Computed surface energy and work function across films with (111) faces

This table brings together the surface energy and work function of 6 films with (111) faces. The numbers come from calculations with LDA in SIESTA.

```
crystal,crystal structure,film,surface energy (J/m²),work function (eV)
InAg3(111),Cu3Au type,7.2 Å,1.09,4.7
ZrIr3(111),Cu3Au type,4.6 Å,2.99,4.5
Cu3Au(111),Cu3Au type,4.3 Å,1.94,5.3
Ag3Pt(111),Cu3Au type,6.9 Å,1.49,5.2
Cu(111),fcc,16.5 Å,2.16,5.2
NiAs2(111),fluorite,10.2 Å,0.89,4.9
```

Among these crystals, ZrIr3(111) has the highest surface energy, at 2.99 J/m², while NiAs2(111) has the lowest surface energy, at 0.89 J/m². The surface energy does not follow the work function in any obvious way here.